# Crystals of space group I-42m: mean nearest-neighbour distance, formation energy and effective electron mass

Using the unnamed code with PBEsol, the mean nearest-neighbour distance, formation energy and effective electron mass were calculated for 11 crystals of space group I-42m. The table shows the results.

| crystal | mean nearest-neighbour distance (Å) | formation energy (eV/atom) | electron mass (mₑ) |
|---|---|---|---|
| LuScAl2O6 | 1.9269 | -3.23 | 1.182 |
| KHf2BiO6 | 2.1775 | -2.67 | 0.464 |
| BeAl2SiN4 | 1.7961 | -1.36 | 0.375 |
| BaLi2GeSe4 | 2.5409 | -1.16 | 0.370 |
| ZnAl2SiAs4 | 2.3976 | -0.30 | 0.360 |
| BeAl2SiP4 | 2.2443 | -0.45 | 0.353 |
| LaGa2BiO6 | 2.0635 | -2.14 | 0.351 |
| BeAl2SiAs4 | 2.3308 | -0.30 | 0.348 |
| Al4SbAsP2 | 2.4358 | -0.39 | 0.269 |
| Al4GeSb2Se | 2.5233 | -0.19 | 0.116 |
| Ga4SbAsP2 | 2.4244 | -0.27 | 0.059 |

At the top of the range of formation energy is Al4GeSb2Se with -0.19 eV/atom. At the bottom is LuScAl2O6 with -3.23 eV/atom. In most cases, a crystal with a higher formation energy has a smaller effective electron mass. BaLi2GeSe4 goes against this tendency. Its formation energy is higher than that of LaGa2BiO6 (-1.16 eV/atom against -2.14 eV/atom), yet its effective electron mass, 0.370 mₑ, is larger than the 0.351 mₑ of LaGa2BiO6. A mean formation energy of -2.68 eV/atom is found for the 3 crystals that contain oxygen, and one of -0.55 eV/atom for the others.